## Results for crystals that contain nickel: net spin moment per atom and density of states near the Fermi level

What follows is a table of 7 crystals that contain nickel together with their net spin moment per atom and density of states near the Fermi level, each value calculated with PBE in CP2K. The structures used here were relaxed beforehand with PBEsol, a separate method from the one used for the properties.

<table>
<tr><th>crystal</th><th>structure</th><th>net moment per atom (μB)</th><th>DOS within 0.2 eV of the Fermi level (states/eV per atom)</th></tr>
<tr><td>Al3CoNiRh</td><td>P4mm</td><td>0.09</td><td>0.38</td></tr>
<tr><td>NiO</td><td>rock salt</td><td>0.92</td><td>0.42</td></tr>
<tr><td>HfCoNiSi2</td><td>I-4m2</td><td>0.15</td><td>0.53</td></tr>
<tr><td>Al5Ni2AgRu</td><td>Pmm2</td><td>0.00</td><td>0.67</td></tr>
<tr><td>Hf5Co4Ni</td><td>P4/mmm</td><td>0.32</td><td>0.71</td></tr>
<tr><td>V2CoNiSi2</td><td>R3m</td><td>0.15</td><td>0.88</td></tr>
<tr><td>Ni2AgAu</td><td>Pmm2</td><td>0.20</td><td>1.16</td></tr>
</table>

Among all entries, Ni2AgAu shows the highest density of states near the Fermi level and Al3CoNiRh the lowest density of states near the Fermi level, with values of 1.16 states/eV per atom and 0.38 states/eV per atom respectively. In this table, net spin moment per atom and density of states near the Fermi level show no clear relation to each other.